# Calculated maximum gap near the Fermi level and maximum atomic spin moment of point defects in crystals that contain lanthanum

The table lists maximum gap near the Fermi level and maximum atomic spin moment for 11 point defects in crystals that contain lanthanum, calculated with PBEsol in VASP 6.6.1.

| crystal | crystal structure | defect | max. gap near the Fermi level (eV) | max. spin moment of an atom (μB) |
|---|---|---|---|---|
| La2ZnNiO6 | R-3 | La-on-Ni antisite, cell of 40 atoms | 0.293 | 0.07 |
| La3ScO6 | Amm2 | 8.33% F | 3.388 | 0.11 |
| LaYO3 | P3m1 | La vacancy, +2% biaxial strain in the (0001) plane, cell of 29 atoms | 3.968 | 0.26 |
| La2SiO5 | P2_1/c | In-doped, cell of 32 atoms | 3.607 | 0.27 |
| LaN3O6 | R3m | 16.7% C | 1.014 | 0.30 |
| LaLuY2O6 | Pm | Sr-doped, cell of 30 atoms | 3.873 | 0.34 |
| LaGaO3 | R-3c | La vacancy, cell of 29 atoms | 3.282 | 0.38 |
| La2LuYO6 | Pm | La vacancy (site 1 of 2), cell of 29 atoms | 3.685 | 0.41 |
| La2O3 | C2/m | 16.7% Ba, −4.5% biaxial strain in the (11-20) plane | 3.181 | 0.41 |
| La2Ti2O7 | Cmc2_1 | 7.14% N | 1.380 | 0.49 |
| LaTaO4 | P2_1/c | Mo-doped, cell of 24 atoms | 2.220 | 0.71 |

No clear trend links the maximum atomic spin moment to the maximum gap near the Fermi level in these crystals. Maximum atomic spin moment ranges from 0.07 μB for the La-on-Ni antisite in La2ZnNiO6 to 0.71 μB for Mo-doped LaTaO4.